The values in the table are computed ones: the maximum atomic spin moments of 13 crystals that contain niobium, from PBE runs in GPAW 26.7.0. We list the mean atomic mass as well, but it is fixed by the formula and not computed in these runs.

| crystal | max. spin moment of an atom (μB) | mean atomic mass (u) |
|---|---|---|
| TaNb2Co8Mo (P3m1) | 1.2 | 78 |
| NbMnO4 (Cmmm) | 3.6 | 35 |
| NbMnFe4 (P-6m2) | 3.2 | 62 |
| Hf2TiNbO8 (I-4m2) | 0.4 | 52 |
| TaNbVMoS8 (Pmmm) | 0.9 | 56 |
| TiNbCoRu (P4mm) | 1.3 | 75 |
| Ti2NbVO8 (Cmm2) | 1.5 | 31 |
| NbFePb2O6 (Amm2) | 3.6 | 66 |
| NbFeS4 (Cmmm) | 1.2 | 46 |
| NbVSe4 (Cmmm) | 1.3 | 77 |
| TiNb2RuO8 (P2/m) | 0.4 | 39 |
| Nb6Fe7 (R-3m) | 1.4 | 73 |
| TaNbNi6 (P4/mmm) | 0.3 | 78 |

Averaged over the 4 crystals that contain iron, the maximum atomic spin moment is 2.4 μB. For the remaining crystals the average is 1.2 μB. In this table the mean atomic mass and the maximum atomic spin moment show no clear relation to each other.